The following table contains the calculated density of states near the Fermi level and defect formation energy for 6 zinc vacancies. All values were obtained with PBE in Quantum ESPRESSO 7.5.

```
crystal    crystal structure                                       defect  DOS within 0.4 eV of the Fermi level (states/eV per atom)  defect formation energy (eV)
Ta4Zn5                I4/mmm  Zn vacancy (14-fold site), cell of 26 atoms                                                      0.554                           1.7
Ti2Zn                 I4/mmm                 Zn vacancy, cell of 26 atoms                                                      0.938                           1.6
MnZn3                 P4/mmm   Zn vacancy (site 2 of 2), cell of 31 atoms                                                      0.484                           1.0
CaZn2BiAs               P3m1   Zn vacancy (4-fold site), cell of 29 atoms                                                      0.171                           0.2
Zn5Cd                  P-6m2   Zn vacancy (site 3 of 3), cell of 23 atoms                                                      0.290                           0.2
ZnAu               CsCl type                 Zn vacancy, cell of 31 atoms                                                      0.256                           0.1
```

- With 0.938 states/eV per atom, the Zn vacancy in Ti2Zn showed the highest density of states near the Fermi level of all entries. At the other end, the density of states near the Fermi level of the Zn vacancy in CaZn2BiAs was 0.171 states/eV per atom.
- A tendency was seen for the defect formation energy to be higher in crystals with a higher density of states near the Fermi level.
- An exception was the Zn vacancy in Ti2Zn, whose density of states near the Fermi level of 0.938 states/eV per atom exceeded the 0.554 states/eV per atom of the Zn vacancy in Ta4Zn5, while its defect formation energy of 1.6 eV was lower than the 1.7 eV of the Zn vacancy in Ta4Zn5.

The defects carried no charge, and the pure elements served as the reference for exchanged atoms in their energies.